The table that follows gives calculated values of ionisation energy, electron affinity and minimum direct gap for 12 films that contain indium. All calculations were run in SIESTA 5.4.2 with PBE. The structures used here are those obtained from a preceding relaxation with PBEsol.

\begin{tabular}{lrrrrr}
\hline
crystal & crystal structure & film & ionisation energy (eV) & electron affinity (eV) & minimum direct gap (eV) \\
\hline
Ga3In2As5(100) & I-4m2 & 8.2 Å & 4.76 & 3.76 & 1.1 \\
Al3In2As4P(010) & Imm2 & 8.2 Å & 5.01 & 4.00 & 1.5 \\
Ga3InAs4(010) & Cm & 4.1 Å & 5.37 & 3.52 & 1.8 \\
InAlN2(11-20) & P3m1 & 6.6 Å & 5.32 & 4.05 & 1.3 \\
InAuSb2(11-20) & P3m1 & 6.4 Å & 4.56 & 4.39 & 0.3 \\
AlInCdO4(11-20) & R3m & 6.6 Å & 5.97 & 4.59 & 1.5 \\
GaInSb2(11-20) & R3m & 4.5 Å & 4.69 & 3.55 & 1.4 \\
GaInN2(010) & Pmc2\_1 & 5.8 Å & 5.01 & 3.96 & 1.1 \\
AlGaIn2As4(010) & Cm & 10.4 Å & 4.89 & 4.00 & 1.1 \\
In3As2P(11-20) & P3m1 & 8.5 Å & 4.95 & 3.79 & 1.2 \\
Y2ScInN4(010) & C2/m & 5.0 Å & 2.98 & 2.83 & 0.3 \\
SrIn2P2(11-20) & P6\_3/mmc & 4.1 Å & 3.33 & 2.70 & 0.6 \\
\hline
\end{tabular}

Averaged over the 5 crystals that contain arsenic, the minimum direct gap is 1.3 eV, whereas the others average 0.9 eV. Broadly speaking, ionisation energy and minimum direct gap move together: the crystals whose ionisation energy is higher mostly show a larger minimum direct gap. A comparison of GaInN2(010) with GaInSb2(11-20) runs the other way. With 5.01 eV against 4.69 eV, the ionisation energy of GaInN2(010) is higher, while its minimum direct gap, 1.1 eV against 1.4 eV, is smaller.